Calculated values of minimum direct gaps for crystals that contain zinc

We calculated the minimum direct gaps of 14 crystals that contain zinc with PW91 as implemented in FLEUR, and the values are collected in the table. Before the properties were calculated, each structure had been relaxed at the PBE level. The values of mean atomic mass were taken from the formulas and were not part of the computed results.

| crystal | structure | minimum direct gap (eV) | mean atomic mass (u) |
|---|---|---|---|
| Mg2ZnS3 | P3m1 | 2.5 | 35.03 |
| ZnSn2S3 | P3m1 | 1.5 | 66.50 |
| ZnO | P4_2/mnm | 0.8 | 40.69 |
| ZnPb2S3 | P3m1 | 1.6 | 95.99 |
| ZnGa2O4 | spinel | 2.5 | 38.40 |
| ZnCd2S3 | P3m1 | 1.1 | 64.40 |
| Zn3HgSeS3 | P3m1 | 0.7 | 71.49 |
| Sr2ZnWO6 | P2_1/c | 3.3 | 52.05 |
| ZnCd2Te3 | Cm | 0.6 | 112.17 |
| Sc2ZnO4 | spinel | 3.0 | 31.33 |
| Zn2SeS | P6_3mc | 1.3 | 60.45 |
| MgZnO2 | R-3m | 2.8 | 30.42 |
| Zn2SeS | P-4m2 | 1.4 | 60.45 |
| MgZnO2 | P3m1 | 1.6 | 30.42 |

In most cases, a larger minimum direct gap was accompanied by a lower mean atomic mass. The trend was broken by ZnPb2S3 and ZnO: although the minimum direct gap was larger for ZnPb2S3 (1.6 eV) than for ZnO (0.8 eV), the mean atomic mass of ZnPb2S3 was higher, at 95.99 u against 40.69 u.

A mean minimum direct gap of 2.3 eV was found for the 6 crystals that contain oxygen, against 1.3 eV for the others. Of the crystals in the table, Sr2ZnWO6 had the largest minimum direct gap (3.3 eV) and ZnCd2Te3 the smallest minimum direct gap (0.6 eV).